For 10 crystals that contain oxygen, the formation energy, band gap and mean nearest-neighbour distance were calculated with PW91, using SIESTA 5.4.2, and are collected in the table.

```
crystal             formation energy (eV/atom)  band gap (eV)  mean nearest-neighbour distance (Å)
Sr2ZrHfO6 (P4/mmm)                      −3.445          3.341                               2.2491
Si3GeO8 (Pmmm)                          −2.299          3.160                               1.8054
ZrTiZn2O6 (C2/m)                        −2.524          2.375                               1.9656
BaCaTi2O6 (P4/mmm)                      −3.279          1.759                               2.1374
SnSiO4 (I4_1/amd)                       −2.042          1.493                               1.7353
TaVO5 (Pm)                              −2.587          0.861                               1.8256
AuAsO2 (R-3m)                           −0.474          0.367                               2.1096
Sr2TaBiO6 (P4/mmm)                      −2.386          0.000                               2.2498
InAgO (Cmme)                            −0.367          0.000                               2.2080
AlRuSb2O6 (C2/m)                        −1.339          0.000                               1.9780
```

- The formation energy ranges from −3.445 eV/atom for Sr2ZrHfO6 to −0.367 eV/atom for InAgO.
- Crystals with a larger band gap mostly have a lower formation energy.
- One exception is given by Si3GeO8 and TaVO5, with values of band gap of 3.160 eV and 0.861 eV and values of formation energy of −2.299 eV/atom and −2.587 eV/atom. Here the crystal with the larger band gap, Si3GeO8, has the higher formation energy.
- Against the tendency as well, a formation energy of −2.042 eV/atom is computed for SnSiO4, which is higher than the −2.386 eV/atom of Sr2TaBiO6, although the band gap of SnSiO4 (1.493 eV) is larger than that of Sr2TaBiO6 (0.000 eV).

With PW91, band gaps are usually obtained smaller than measured.